**Calculated Debye temperature, effective electron mass and elastic constant C44 of crystals of three elements**

Calculations with r2SCAN in the unnamed plane-wave code provided the Debye temperature, effective electron mass and elastic constant C44 of 9 crystals of three elements, which are presented in the following table.

| crystal | structure | elastic Debye temperature (K) | electron mass (mₑ) | C44 (GPa) |
|---|---|---|---|---|
| Na6BiSb | P-6m2 | 214.3 | 0.08 | 8.8 |
| Rb2SnCl6 | Fm-3m | 168.7 | 0.53 | 9.8 |
| ScAgS2 | P3m1 | 266.9 | 0.93 | 10.4 |
| ThBrN | P4/nmm | 218.9 | 0.80 | 23.8 |
| Na3BiO4 | I-42m | 237.0 | 0.53 | 25.0 |
| GaCuO2 | R-3m | 489.6 | 0.49 | 32.6 |
| Al3As2P | P3m1 | 446.7 | 0.32 | 41.5 |
| Al3InO6 | R3 | 769.8 | 0.39 | 110.5 |
| CaGeO3 | cubic perovskite | 778.0 | 0.23 | 150.4 |

For most pairs of crystals in the table, the one with the higher Debye temperature also has the higher elastic constant C44. Na6BiSb and Rb2SnCl6 go against this tendency. Na6BiSb has the higher Debye temperature of the two (214.3 K against 168.7 K). Yet its elastic constant C44 is lower: 8.8 GPa against 9.8 GPa. CaGeO3 shows the highest Debye temperature in the set, 778.0 K, while the lowest Debye temperature, 168.7 K, is found for Rb2SnCl6.